Calculation of mean nearest-neighbour distance and lattice parameter c for crystals of space group Amm2

The table lists the mean nearest-neighbour distance and lattice parameter c of 10 crystals of space group Amm2, as calculated with Stillinger-Weber in LAMMPS 22 Jul 2025.

```
crystal,mean nearest-neighbour distance (Å),c (Å)
Zn2Cd2SeS3,2.426,11.30
Hg8Te6SeS,2.673,12.66
Zn3CdTe2SeS,2.497,11.97
ZnCd3Se4,2.540,11.91
ZnCd3Te4,2.725,12.77
Cd4SeS3,2.537,11.78
Zn4TeSeS2,2.420,11.34
Zn3CdSe4,2.471,11.51
Hg4TeSeS2,2.587,12.20
Zn4TeS3,2.400,11.21
```

Where the lattice parameter c is larger, the mean nearest-neighbour distance is mostly larger too. This tendency is not followed by Zn3CdTe2SeS and ZnCd3Se4. Although Zn3CdTe2SeS has the larger lattice parameter c (11.97 Å, compared with 11.91 Å for ZnCd3Se4), its mean nearest-neighbour distance of 2.497 Å is smaller than the 2.540 Å of ZnCd3Se4.

The smallest lattice parameter c was calculated for Zn4TeS3 and the largest for ZnCd3Te4, with values of 11.21 Å and 12.77 Å respectively. The mean lattice parameter c is 11.72 Å for the 7 crystals that contain zinc and 12.21 Å for all others.